### Table of maximum atomic spin moment and maximum gap near the Fermi level for gallium-doped crystals that contain oxygen

The table lists maximum atomic spin moment and maximum gap near the Fermi level for 11 gallium-doped crystals that contain oxygen, calculated at the HSE06 level with the unnamed code. The crystal structures were relaxed beforehand with r2SCAN.

| crystal | crystal structure | defect | max. spin moment of an atom (μB) | max. gap near the Fermi level (eV) |
|---|---|---|---|---|
| BaGeB2O6 | R-3 | Ga-doped, cell of 70 atoms | 0.08 | 5.6 |
| TiNiO3 | R-3 | Ga-doped, cell of 40 atoms | 1.70 | 3.6 |
| Si3GeO8 | C2 | Ga-doped, cell of 48 atoms | 0.23 | 5.9 |
| Mg2SiO4 | Cmc2_1 | Ga-doped, cell of 42 atoms | 0.20 | 5.9 |
| Ge2SnO6 | C2/c | Ga-doped, cell of 36 atoms | 0.35 | 3.6 |
| NiMoO4 | P2/c | Ga-doped, cell of 24 atoms | 1.73 | 2.2 |
| Ca2SnO4 | Pbam | Ga-doped, cell of 56 atoms | 0.25 | 4.0 |
| MgBe3O4 | I-42m | Ga-doped, cell of 64 atoms | 0.14 | 5.6 |
| PbO2 | Pbcn | Ga-doped, cell of 24 atoms | 0.50 | 0.6 |
| Mg2SiSnO6 | R3 | Ga-doped, cell of 40 atoms | 0.16 | 5.2 |
| Mg2HfGeO6 | R3 | Ga-doped, cell of 40 atoms | 0.14 | 5.3 |

The 4 crystals that contain magnesium have a mean maximum gap near the Fermi level of 5.5 eV, the others one of 3.6 eV. As a rule, though not strictly, the maximum atomic spin moment falls as the maximum gap near the Fermi level rises in this table. Ga-doped Si3GeO8 and Ga-doped Mg2HfGeO6 go against this tendency: Ga-doped Si3GeO8 has the larger maximum gap near the Fermi level (5.9 eV against 5.3 eV), yet its maximum atomic spin moment is larger (0.23 μB against 0.14 μB).